Mean nearest-neighbour distance and density for crystals of four elements

The values in the table are not measured but calculated: mean nearest-neighbour distance and density for 9 crystals of four elements, obtained with PBE+D3(BJ) in VASP 6.6.1.

```
crystal    structure  mean nearest-neighbour distance (Å)  density (g/cm³)
TaW3Se4S4      P-6m2                               2.4865              8.6
NbW2MoSe8      P-6m2                               2.5480              8.2
Hf2VSnSe8      P-3m1                               2.6391              6.9
PtSnSeS3        P3m1                               2.5104              6.4
NbAlAs2I2       P2/m                               2.6251              5.8
NbWMo2S8        P3m1                               2.4168              5.7
V2Mo2TeS7       P3m1                               2.3999              5.1
GaIn3AsP3         Pm                               2.4742              4.9
AlGa3B2P6      P-6m2                               2.1878              3.5
```

As a rule, the mean nearest-neighbour distance and the density rise together here, although the rule need not hold for every pair. Check NbAlAs2I2 and TaW3Se4S4 for yourself. NbAlAs2I2 has the larger mean nearest-neighbour distance (2.6251 Å, against 2.4865 Å for TaW3Se4S4), yet its density (5.8 g/cm³) is lower than that of TaW3Se4S4 (8.6 g/cm³). The mean nearest-neighbour distance ranges from 2.1878 Å for AlGa3B2P6 up to 2.6391 Å for Hf2VSnSe8. An almost equal mean nearest-neighbour distance does not guarantee a similar density. TaW3Se4S4 and GaIn3AsP3 have mean nearest-neighbour distances of 2.4865 Å and 2.4742 Å, yet densities of 8.6 g/cm³ and 4.9 g/cm³.